### Calculated values of density of states near the Fermi level and defect formation energy for point defects in crystals that contain yttrium

The table below gives the density of states near the Fermi level and defect formation energy for 10 point defects in crystals that contain yttrium. All values were obtained from r2SCAN calculations carried out in GPAW 26.7.0.

| crystal | crystal structure | defect | DOS within 0.4 eV of the Fermi level (states/eV per atom) | defect formation energy (eV) |
|---|---|---|---|---|
| YAl3 | P6_3/mmc | Al interstitial, cell of 25 atoms | 0.27 | 3.972 |
| Y5Pb3 | P6_3/mcm | Pb vacancy, cell of 31 atoms | 0.69 | 3.648 |
| Y2Al4FeGe2 | I4/mmm | Y vacancy, cell of 35 atoms | 0.42 | 3.718 |
| YB6 | Pm-3m | B interstitial, cell of 29 atoms | 0.09 | 4.399 |
| YCI | – | Y vacancy, sheet, cell of 23 atoms | 0.20 | 4.168 |
| YB4 | P4/mbm | Y vacancy, cell of 39 atoms | 0.13 | 4.708 |
| YAlSi | Cmcm | Al-on-Y antisite, cell of 36 atoms | 0.32 | 3.432 |
| YC2 | I4/mmm | Y vacancy, cell of 23 atoms | 0.21 | 3.660 |
| YB2 | P6/mmm | Y vacancy, cell of 23 atoms | 0.25 | 4.758 |
| YAuPb | half-Heusler | Au-on-Y antisite, cell of 24 atoms | 0.27 | 3.793 |

Of all entries, the defect formation energy is highest for the Y vacancy in YB2, at 4.758 eV, and lowest for the Al-on-Y antisite in YAlSi, at 3.432 eV. In general, the density of states near the Fermi level decreases as the defect formation energy increases, so that a higher defect formation energy mostly goes with a lower density of states near the Fermi level. For the Al interstitial in YAl3 and the Y vacancy in YC2 the trend is reversed: the Al interstitial in YAl3 has the higher defect formation energy of the two (3.972 eV against 3.660 eV), while its density of states near the Fermi level is higher (0.27 states/eV per atom against 0.21 states/eV per atom).

Defect energies are reported for neutral defects, taking the pure elements as the source and sink of exchanged atoms.